Below are the distance to the site's neighbours, substitution energy and change in volume per atom of 11 chlorine-doped crystals. All values were calculated with SevenNet-0+D3(BJ) in SevenNet.

| crystal | crystal structure | defect | mean distance to neighbours (Å) | substitution energy (eV) | change in volume (%) |
|---|---|---|---|---|---|
| Mg2Zn3O5 | C2/m | Cl-doped, cell of 30 atoms | 2.38 | 3.667 | 5.1 |
| MgZnO2 | P-6m2 | Cl-doped, cell of 32 atoms | 2.31 | 3.630 | 4.4 |
| ScAlIn2O6 | P-6m2 | Cl-doped, cell of 30 atoms | 2.20 | 3.289 | 4.3 |
| Gd2O3 | Ia-3 | Cl-doped, cell of 40 atoms | 2.68 | 2.800 | 2.5 |
| InCuO2 | R-3m | Cl-doped, cell of 28 atoms | 2.04 | 1.610 | 3.0 |
| HgO | Pnma | Cl-doped, cell of 32 atoms | 2.45 | 0.402 | 5.7 |
| ZrHf2Se3S3 | P3m1 | Cl-doped, cell of 36 atoms | 2.63 | -0.415 | 0.1 |
| Ga2In2SeS3 | P3m1 | Cl-doped, cell of 32 atoms | 2.66 | -0.442 | -0.2 |
| Sb4Se3S3 | Pm | Cl-doped, cell of 40 atoms | 2.84 | -0.713 | 0.6 |
| ZrHf3Se5S3 | Cm | Cl-doped, cell of 24 atoms | 2.62 | -0.800 | -0.4 |
| ZrSe2 | CdI2 type | Cl-doped, +0.75% biaxial strain in the (0001) plane, cell of 27 atoms | 2.69 | -0.895 | 0.0 |

The change in volume per atom ranged from -0.4 % for Cl-doped ZrHf3Se5S3 to 5.7 % for Cl-doped HgO. As a tendency, crystals with a higher substitution energy also showed a larger change in volume per atom. Cl-doped ScAlIn2O6 and Cl-doped HgO went against this. Cl-doped ScAlIn2O6 had the higher substitution energy, 3.289 eV against 0.402 eV, but its change in volume per atom, 4.3 %, was smaller than the 5.7 % of Cl-doped HgO. Across the table, the 5 crystals that contain selenium had a mean change in volume per atom of 0.0 %, and the others one of 4.2 %. Energies were computed for neutral defects, with the pure elements as the reference for exchanged atoms.